Scope: 7 crystals of space group F-43m that contain osmium. Quantities: Fermi velocity and lattice parameter a. Method: r2SCAN, run in GPAW 26.7.0.

```
crystal  mean Fermi velocity (×10⁵ m/s)  a (Å)
LuYZnOs                           5.671  6.837
LuYAgOs                           6.215  6.900
LuYMgOs                           4.608  6.984
LuYCuOs                           5.965  6.761
YMgScOs                           4.079  6.877
LuYAuOs                           6.975  6.893
LaYMgOs                           4.658  7.250
```

LaYMgOs has the largest lattice parameter a in the table, 7.250 Å, and LuYCuOs the smallest, 6.761 Å. The Fermi velocity does not follow the lattice parameter a in any clear way here. YMgScOs and LuYAuOs have nearly the same lattice parameter a (6.877 Å and 6.893 Å) but clearly different Fermi velocities (4.079 ×10⁵ m/s and 6.975 ×10⁵ m/s). For the 3 crystals that contain magnesium, the mean lattice parameter a is 7.037 Å, compared with 6.848 Å for the others.